### Values of minimum direct gap and mean nearest-neighbour distance in crystals that contain platinum

For 8 crystals that contain platinum, the table reports the minimum direct gap and mean nearest-neighbour distance as calculated with PBEsol in the unnamed plane-wave code. The formula gives the mean atomic mass directly. It is not an outcome of the calculations.

| crystal | minimum direct gap (eV) | mean nearest-neighbour distance (Å) | mean atomic mass (u) |
|---|---|---|---|
| Rb4PdPt (R-3m) | 1.0 | 3.3693 | 107 |
| Cs2PtI6 (Fm-3m) | 0.4 | 2.9683 | 136 |
| Zr4Hf2Ni3Pt3Ge6 (P-4m2) | 0.5 | 2.5750 | 107 |
| PtSn3SeS7 (R3m) | 0.7 | 2.4730 | 71 |
| Cs2PtI3F3 (Fmm2) | 0.5 | 2.4698 | 100 |
| Cs2PtCl3F3 (Fmm2) | 2.0 | 2.3904 | 69 |
| CaPtO3 (Cmcm) | 1.3 | 2.0729 | 57 |
| SrCaPt3O8 (R3m) | 0.9 | 2.0712 | 65 |

The mean atomic mass and the mean nearest-neighbour distance mostly rise together: a higher mean atomic mass usually comes with a larger mean nearest-neighbour distance. Against the trend, the mean nearest-neighbour distance of Cs2PtI6 is smaller than that of Rb4PdPt, 2.9683 Å against 3.3693 Å, although its mean atomic mass is higher, 136 u against 107 u. At 3.3693 Å, the mean nearest-neighbour distance of Rb4PdPt is the largest in the table. The smallest mean nearest-neighbour distance belongs to SrCaPt3O8, with 2.0712 Å.